This table holds calculated defect formation energy and maximum shift of a host atom for 14 point defects in crystals that contain oxygen. The method was SevenNet-0, run in SevenNet.

| crystal | crystal structure | defect | defect formation energy (eV) | max. shift of a host atom (Å) |
|---|---|---|---|---|
| BaTiO3 | Amm2 | F interstitial, cell of 31 atoms | 0.3 | 1.931 |
| K3Ta2NbO9 | P4/mmm | F interstitial, cell of 31 atoms | 0.5 | 0.830 |
| Al2GaInO6 | R3 | O interstitial, cell of 41 atoms | 2.3 | 0.748 |
| ZrHfO4 | P-4m2 | Zr vacancy, −0.75% biaxial strain in the (001) plane, cell of 23 atoms | 15.0 | 0.505 |
| Bi2SeO2 | I4/mmm | Se-on-Bi antisite, cell of 25 atoms | 2.7 | 0.341 |
| TaAlO4 | Pbcn | Ta vacancy, cell of 47 atoms | 17.4 | 0.287 |
| ScAl3O6 | Cm | O vacancy (next to 3 Al), cell of 29 atoms | 7.5 | 0.260 |
| TiIrO4 | Pmmm | Ir vacancy (site 2 of 2), cell of 23 atoms | 3.0 | 0.239 |
| Mg5ZnO6 | Cm | Mg vacancy (site 4 of 5), cell of 35 atoms | 7.2 | 0.225 |
| GeSn3O8 | P2/m | Ge-on-Sn antisite (site 2 of 2), cell of 24 atoms | 0.4 | 0.128 |
| ScInO3 | R3m | Sc vacancy, cell of 34 atoms | 13.2 | 0.126 |
| LiTaO3 | R3c | Li vacancy, cell of 39 atoms | 4.3 | 0.123 |
| Bi2BrClO2 | – | Br vacancy, sheet, cell of 23 atoms | 1.9 | 0.040 |
| MgZnO2 | R-3m | Zn-on-Mg antisite, cell of 28 atoms | 2.8 | 0.033 |

The table shows no clear relation between the maximum shift of a host atom and the defect formation energy. For the Ta vacancy in TaAlO4, the defect formation energy is 17.4 eV. No other crystal here reaches that. At the other end stands the F interstitial in BaTiO3, with 0.3 eV.

The defects considered are neutral. Energies use the pure elements as the source and sink of atoms.